The densities of states near the Fermi level given here for 16 crystals of space group P6/mmm are calculated values, obtained with LDA in Elk. Relaxation of the crystal structures had been carried out with PBEsol before these calculations. No calculation is involved in the mean atomic mass, which is given by the formula of each crystal.

```
crystal,DOS within 0.2 eV of the Fermi level (states/eV per atom),mean atomic mass (u)
W,1.28,183.8
Hf,0.85,178.5
LuPt5,0.73,191.7
YPt5,0.72,177.4
LaHg2,0.67,180.0
YSi2,0.60,48.4
CaPt5,0.58,169.2
Si2Sn,0.55,58.3
YMg3Si2,0.46,36.3
LaZn3Si2,0.45,65.2
CaCu5,0.43,59.6
CdHg2,0.32,171.2
TaB2,0.32,67.5
LiHg2,0.31,136.0
TiB2,0.13,23.2
ZrB2,0.10,37.6
```

Values of density of states near the Fermi level extend from 0.10 states/eV per atom, calculated for ZrB2, up to 1.28 states/eV per atom, calculated for W. A higher density of states near the Fermi level is in general accompanied by a higher mean atomic mass. The tendency is not followed by YSi2 and CdHg2. Although the density of states near the Fermi level of YSi2 is higher (0.60 states/eV per atom against 0.32 states/eV per atom), its mean atomic mass is lower than that of CdHg2 (48.4 u against 171.2 u). Crystals that contain boron, 3 in number, average 0.18 states/eV per atom in density of states near the Fermi level, while the remaining crystals average 0.61 states/eV per atom.